The following table holds results for 6 point defects in crystals that contain oxygen, namely their maximum shift of a host atom, defect formation energy and gap between filled and empty levels. These were computed with PBEsol in Quantum ESPRESSO.

```
crystal,crystal structure,defect,max. shift of a host atom (Å),defect formation energy (eV),gap between filled and empty levels (eV)
YAlO3,Imma,"O vacancy (5-fold site), cell of 39 atoms",0.043,6.59,1.732
Na5ReO6,C2/m,"Na vacancy (site 2 of 3), cell of 35 atoms",0.199,3.73,0.090
HfO2,P4_2/nmc,"Hf interstitial, +3% biaxial strain in the (001) plane, cell of 25 atoms",0.210,14.11,0.792
PbGeO3,cubic perovskite,"Pb-on-Ge antisite, cell of 40 atoms",0.275,3.37,0.256
Na3ClO,Pm-3m,"Na vacancy, cell of 34 atoms",0.433,2.69,0.000
Y2O3,P-3m1,"H interstitial, cell of 31 atoms",1.034,2.49,0.000
```

- The highest defect formation energy in the table belongs to the Hf interstitial in HfO2 (14.11 eV), and the lowest to the H interstitial in Y2O3 (2.49 eV).
- In this table, a larger gap between filled and empty levels mostly goes along with a higher defect formation energy.
- The Hf interstitial in HfO2 and the O vacancy in YAlO3 are one counterexample. The gap between filled and empty levels of the O vacancy in YAlO3 (1.732 eV) is larger than that of the Hf interstitial in HfO2 (0.792 eV), but the defect formation energy of the O vacancy in YAlO3 (6.59 eV) is lower than that of the Hf interstitial in HfO2 (14.11 eV).